### Computed minimum direct gaps for crystals of space group R3m

We calculated the minimum direct gaps of 9 crystals of space group R3m with G0W0@PBE in VASP, and the results are listed below. The atomic positions and cell shapes were relaxed in advance, using rev-vdW-DF2. Unlike the other columns, the mean atomic mass needs no calculation: it comes straight from the formula.

\begin{tabular}{lrr}
\hline
crystal & minimum direct gap (eV) & mean atomic mass (u) \\
\hline
HgPbS2 & 1.29 & 118 \\
BN & 6.39 & 12 \\
MoSe2 & 1.97 & 85 \\
WTeS & 1.85 & 114 \\
AlGaO3 & 3.86 & 29 \\
HgSnS2 & 1.41 & 96 \\
MoS2 & 2.28 & 53 \\
GeSe & 0.48 & 76 \\
ScInAsCl & 2.41 & 68 \\
\hline
\end{tabular}

As a rule of thumb, the mean atomic mass tends to be lower where the minimum direct gap is larger. There are exceptions. Not all crystals follow this pattern. The minimum direct gap is larger for WTeS (1.85 eV) than for GeSe (0.48 eV), whereas the mean atomic mass of WTeS (114 u) is higher than that of GeSe (76 u).